# Maximum gap near the Fermi level, change in volume per atom and distance to the site's neighbours of aluminium-doped crystals that contain selenium

Values of maximum gap near the Fermi level, change in volume per atom and distance to the site's neighbours are given for 14 aluminium-doped crystals that contain selenium. All were obtained from r2SCAN calculations performed with VASP.

| crystal | crystal structure | defect | max. gap near the Fermi level (eV) | change in volume (%) | mean distance to neighbours (Å) |
|---|---|---|---|---|---|
| MgPb2SeS2 | Immm | Al-doped, cell of 30 atoms | 0.392 | −0.897 | 2.5719 |
| SnSeS | C2 | Al-doped, cell of 24 atoms | 0.658 | −2.862 | 2.5485 |
| Mg2Cd4TeSe5 | P3m1 | Al-doped, cell of 48 atoms | 0.855 | 0.104 | 2.5395 |
| ZrSnSe2S2 | Cc | Al-doped, cell of 24 atoms | 0.270 | −2.808 | 2.5267 |
| Cd4Te2SeS | R3m | Al-doped, cell of 32 atoms | 0.385 | −0.524 | 2.5262 |
| ZnCdSe2 | P3m1 | Al-doped, cell of 32 atoms | 1.048 | 1.457 | 2.4686 |
| Zn2CdSe3 | P3m1 | Al-doped, cell of 24 atoms | 1.136 | 1.933 | 2.4594 |
| TiSn3SeS7 | Cm | Al-doped, cell of 24 atoms | 0.554 | −2.795 | 2.4425 |
| Ga3AgAs2Se2 | P-4m2 | Al-doped, cell of 32 atoms | 0.500 | −0.024 | 2.4336 |
| CdPbSe2 | P6_3mc | Al-doped, cell of 32 atoms | 1.317 | −0.158 | 2.4197 |
| ZnHgSeS | P3m1 | Al-doped, cell of 36 atoms | 0.615 | 1.227 | 2.3957 |
| MgCd3Se2S2 | Cmm2 | Al-doped, cell of 32 atoms | 1.641 | 0.295 | 2.3600 |
| Zn3Cd3SeS5 | Cm | Al-doped, cell of 24 atoms | 1.519 | 1.771 | 2.3567 |
| K2CdSe2O6 | R-3m | Al-doped, cell of 44 atoms | 3.905 | 0.251 | 1.6845 |

In general, the maximum gap near the Fermi level is smaller where the distance to the site's neighbours is larger. Although Al-doped Mg2Cd4TeSe5 has a larger distance to the site's neighbours than Al-doped Ga3AgAs2Se2 (2.5395 Å and 2.4336 Å), its maximum gap near the Fermi level of 0.855 eV is larger than the 0.500 eV of Al-doped Ga3AgAs2Se2.